The table below gives the volume per atom and density of 10 crystals of space group C2/m, calculated with PET-MAD-S 1.6 in UPET 0.3.1. The column for mean atomic mass follows from each formula alone and is independent of the calculations.

| crystal | volume per atom (Å³) | density (g/cm³) | mean atomic mass (u) |
|---|---|---|---|
| YAl2GaN4 | 10.14 | 5.5 | 34 |
| Ni2Cu3 | 10.94 | 9.3 | 62 |
| Ba2GeSnF12 | 14.48 | 5.0 | 43 |
| ReW4 | 15.68 | 19.5 | 184 |
| TaNbAl6 | 15.69 | 5.8 | 54 |
| W2Mo3 | 15.88 | 13.7 | 131 |
| TaW6 | 16.19 | 18.8 | 183 |
| HfTi | 20.11 | 9.3 | 113 |
| Y2AlGe2Sn | 21.92 | 5.9 | 78 |
| AlIn2Sb2N | 24.66 | 5.8 | 86 |

At 19.5 g/cm³, the density of ReW4 exceeds that of every other entry, and at 5.0 g/cm³, the density of Ba2GeSnF12 is below all the rest. Taken as a whole, the table suggests that a higher mean atomic mass usually accompanies a higher density. One departure from the trend involves Ni2Cu3 and AlIn2Sb2N. The density is 9.3 g/cm³ for Ni2Cu3 and 5.8 g/cm³ for AlIn2Sb2N, whereas the mean atomic mass is 62 u and 86 u respectively, so the mean atomic mass of Ni2Cu3 is lower despite its higher density. The lower density of AlIn2Sb2N compared with Ni2Cu3, despite its heavier atoms, is explained by its volume per atom: 24.66 Å³, as opposed to 10.94 Å³. Averaged over the 3 crystals that contain tungsten, the density is 17.3 g/cm³. For the remaining crystals the average is 6.7 g/cm³.